All values of volume per atom and density in the table refer to 9 crystals of two elements and were computed with the unnamed code at the r2SCAN level.

```
crystal               volume per atom (Å³)  density (g/cm³)
La7Sc (P-6m2)                         35.9              5.9
AcH2 (fluorite)                       17.3              7.3
VN (P-62m)                             9.2              5.9
Fe5Co (P-62m)                          9.9              9.5
Pa3Sb4 (I-43d)                        27.3             10.3
Si2Ge (P-3m1)                         21.0              3.4
La3Pb (Cu3Au type)                    32.8              7.9
Al2Ni (antifluorite)                  14.9              4.2
Mg7Cd (P-6m2)                         22.0              2.7
```

The density is highest for Pa3Sb4 (10.3 g/cm³) and lowest for Mg7Cd (2.7 g/cm³). In this set of crystals, knowing the density gives little indication of the volume per atom. For any crystal, the density is the quotient of the mean atomic mass and the volume per atom. If the mass is given in u and the volume in Å³, a factor of 1.6605 converts this quotient to g/cm³.